We report the volume per atom and density of 14 crystals that contain phosphorus. The values were obtained from PBE calculations in SIESTA. The mean atomic mass follows from the formula alone and does not come from the calculations.

```
crystal      structure  volume per atom (Å³)  density (g/cm³)  mean atomic mass (u)
Ga3InP4            R3m                 22.65              4.1                  56.0
LiCo6P4          P-6m2                 11.33              6.5                  44.0
LiMnPO4            I-4                 12.77              2.9                  22.4
Ti2Pb2P3Cl3      P-6m2                 21.69              5.4                  70.9
Al3P3N8            P-6                 11.11              3.1                  20.4
Li6AsPO8            Pm                 10.60              2.7                  17.2
Hg3SbP            Pmm2                 28.38              8.8                 150.9
LiLaGeP2          Pmmm                 19.97              4.7                  56.1
Ta2AsPO10           C2                 13.57              5.5                  44.8
In4SbAs2P         Pmm2                 30.67              5.2                  95.2
Al3B3PN5          P3m1                  9.44              3.1                  17.9
GaIn3P4            R3m                 25.35              4.4                  67.3
AlGa4InP6           Cm                 22.08              3.8                  50.5
GaAlP2           P-4m2                 21.21              3.1                  39.7
```

There is a tendency for the mean atomic mass to be higher where the volume per atom is larger. Ga3InP4 and Ti2Pb2P3Cl3 run against this tendency. Ga3InP4 has the larger volume per atom of the two (22.65 Å³ against 21.69 Å³), yet its mean atomic mass is lower (56.0 u against 70.9 u).

Volumes obtained with PBE are usually slightly larger than measured volumes. As a result, the densities are slightly too low.